The table below lists the elastic constant C33, shear modulus and Debye temperature of 19 crystals that contain tungsten. All values were calculated with SevenNet-0 in SevenNet.

| crystal | structure | C33 (GPa) | shear modulus (GPa) | elastic Debye temperature (K) |
|---|---|---|---|---|
| Sr2WTeO8 | I-4 | 88 | 25.1 | 286.0 |
| Li2HfWO6 | R3 | 220 | 74.3 | 479.8 |
| WO3 | P4/nmm | 248 | 92.1 | 507.3 |
| Co3W3Si2Ge | P-62m | 275 | 47.1 | 282.3 |
| Co3W3Si2Ge | P-6 | 280 | 57.5 | 311.5 |
| WGe2 | I4/mmm | 303 | 45.2 | 264.2 |
| TiNbWN3 | P3m1 | 358 | 62.5 | 390.9 |
| WSiC2 | P6_3mc | 358 | 54.0 | 376.1 |
| NiPt2W | P4/mmm | 358 | 77.7 | 284.8 |
| WSiGe | I4mm | 360 | 55.0 | 309.5 |
| WB3 | R-3m | 366 | 117.1 | 552.6 |
| HfWN | P31m | 366 | 70.8 | 303.1 |
| TiWC | P3m1 | 392 | 94.1 | 426.6 |
| Hf3TaW2N6 | P-6 | 474 | 58.2 | 304.0 |
| HfWN2 | P-6 | 529 | 50.1 | 281.8 |
| WMoO6 | P4/mmm | 552 | 109.8 | 613.6 |
| ZrWC2 | P-6m2 | 607 | 94.9 | 441.4 |
| WN | wurtzite | 644 | 40.9 | 255.4 |
| W2MoC3 | P-6m2 | 776 | 137.5 | 493.5 |

As a rough trend, the shear modulus is higher for crystals whose Debye temperature is higher. WSiC2 and NiPt2W go against this tendency. WSiC2 has the higher Debye temperature of the two (376.1 K against 284.8 K), but its shear modulus (54.0 GPa) is lower than that of NiPt2W (77.7 GPa). Another case that does not fit is the comparison of Sr2WTeO8 with HfWN2. Here Sr2WTeO8 reaches a higher Debye temperature of 286.0 K, compared with 281.8 K for HfWN2, and yet its shear modulus of 25.1 GPa is lower than the 50.1 GPa of HfWN2.

Calculations like these do not show whether all of these crystals can actually be made, and some of them exist only on paper.